Computed values for crystals of the Cu3Au type: lattice parameter a and Drude plasma energy

For 8 crystals of the Cu3Au type we have calculated the lattice parameter a and Drude plasma energy with PBE, using VASP, and the results are collected in the following table.

```
crystal   a (Å)  Drude plasma energy (eV)
CaLa3    5.3343                       4.1
LuPd3    4.0914                       4.7
Ti3Al    4.0463                       3.2
ZrIr3    3.9778                       6.0
Ir3Ru    3.8541                       9.8
Rh3Ir    3.8387                       9.2
NiRh3    3.7742                       7.3
CoTc3    3.7684                       7.5
```

The highest Drude plasma energy in the table belongs to Ir3Ru (9.8 eV), the lowest to Ti3Al (3.2 eV). The lattice parameter a tends to run against the Drude plasma energy. Crystals whose Drude plasma energy is higher mostly show a smaller lattice parameter a, though not in every case. The tendency does not hold for Ir3Ru and NiRh3. Here the crystal with the higher Drude plasma energy, Ir3Ru (9.8 eV against 7.3 eV), has the larger lattice parameter a: 3.8541 Å against 3.7742 Å. Taking the 3 crystals that contain iridium on their own, we find a mean Drude plasma energy of 8.3 eV. For the remaining crystals the mean is 5.4 eV.